For 18 point defects in crystals that contain niobium, the change in volume per atom and distance to the site's neighbours were computed with the unnamed code using HISS. The values are collected in the table below.

```
crystal,crystal structure,defect,change in volume (%),mean distance to neighbours (Å)
NbTl3S4,I-43m,8.33% Hg,-1.36,2.944
Nb3Sn,Pm-3n,"Sb-doped, cell of 32 atoms",-0.12,2.934
Nb3In,Pm-3n,"Ga-doped, cell of 32 atoms",-1.01,2.865
NbAl3,I4/mmm,"Sn-doped, cell of 36 atoms",1.25,2.865
Nb,bcc,"Zn-doped, cell of 32 atoms",-0.66,2.824
NbRu3,Cu3Au type,"Ta-doped, cell of 32 atoms",0.05,2.711
NbAlRu2,Heusler,"Co-doped, cell of 32 atoms",-0.79,2.627
NbS,NiAs type,"Sb-doped, cell of 48 atoms",1.84,2.622
NbCr2,cubic Laves,"Cu-doped, cell of 24 atoms",0.26,2.531
Nb2Al3Cu,P6_3/mmc,25% Pd,0.88,2.506
NbN,WC type,"Co-doped, cell of 36 atoms",-0.83,2.274
Nb4O5,P4_2/nmc,"W-doped, cell of 36 atoms",-0.41,2.111
LiNbO2,P6_3/mmc,"V-doped, cell of 32 atoms",-1.68,2.074
Nb2Si3C5,P3m1,8.33% Sb,1.86,2.067
NbO,Pm-3m,16.7% W,-1.23,2.053
LaNbO4,I4_1/a,"Hf-doped, cell of 48 atoms",0.22,1.970
NbAlO4,C2/m,25% Ga,1.44,1.962
NbGaO4,P2/c,"V-doped, cell of 48 atoms",-0.96,1.898
```

Of the crystals listed, Nb2Si3C5 with 8.33% Sb has the largest change in volume per atom, at 1.86 %, and V-doped LiNbO2 the smallest, at -1.68 %. Across these crystals, distance to the site's neighbours and change in volume per atom appear to vary independently of one another. Between Sb-doped NbS and Nb2Si3C5 with 8.33% Sb, the change in volume per atom hardly differs (1.84 % compared with 1.86 %), while the distance to the site's neighbours differs markedly (2.622 Å compared with 2.067 Å).